Table of density and mean nearest-neighbour distance for crystals that contain indium

This memo reports density and mean nearest-neighbour distance for 8 crystals that contain indium. All values come from LDA calculations in CP2K.

| crystal | structure | density (g/cm³) | mean nearest-neighbour distance (Å) |
|---|---|---|---|
| In5As4P | I-4m2 | 5.5 | 2.595 |
| Al2In4AsPN4 | Cm | 5.6 | 2.073 |
| In2TeSe | P6_3mc | 5.8 | 2.719 |
| GaIn4Sb3As2 | Cm | 5.8 | 2.610 |
| GaIn3Te4 | P3m1 | 5.8 | 2.723 |
| Al3Ga2InTe6 | Cm | 6.1 | 2.848 |
| GaInCu2O4 | R-3m | 6.5 | 1.889 |
| La3In4BiO12 | Pm | 7.7 | 2.188 |

The table shows no clear relation between the mean nearest-neighbour distance and the density. At 7.7 g/cm³, the density of La3In4BiO12 is the highest in the set. In5As4P has the lowest, 5.5 g/cm³.

These calculations do not establish that every crystal here can be made. Some exist only on paper.